The table listed the band gaps of 11 crystals that contain aluminium, calculated with HSE06@PBE in GPAW 26.7.0. Structural relaxation had been carried out earlier with a different method, r2SCAN. The column of mean atomic masses was obtained from the formulas, not from the calculations.

| crystal | band gap (eV) | mean atomic mass (u) |
|---|---|---|
| Al5InAs5P (Cm) | 1.863 | 55 |
| AlGa2As3 (Imm2) | 1.697 | 65 |
| Al3In2SbAs4 (Cm) | 0.892 | 73 |
| AlGa3Sb4 (Cm) | 0.647 | 90 |
| AlInAsP (Pmn2_1) | 1.954 | 62 |
| Al3InSe6 (Cm) | 1.411 | 67 |
| SrZrAl2O6 (R32) | 5.473 | 33 |
| AlInBAs3 (Cm) | 1.020 | 63 |
| AlInSe3 (R-3) | 0.849 | 76 |
| Al2B3As5 (C2) | 1.606 | 46 |
| KZr2AlO6 (Pmmm) | 3.800 | 34 |

Of the crystals listed, SrZrAl2O6 had the largest band gap, 5.473 eV, and AlGa3Sb4 had the smallest band gap, 0.647 eV. The table showed a tendency for crystals of higher mean atomic mass to have a smaller band gap.

The tendency did not hold for AlInAsP and Al2B3As5. With a higher mean atomic mass (62 u against 46 u), AlInAsP nevertheless had the larger band gap of the two (1.954 eV against 1.606 eV). Averaged over the 6 crystals that contain indium, the band gap was 1.331 eV, and over the rest 2.645 eV.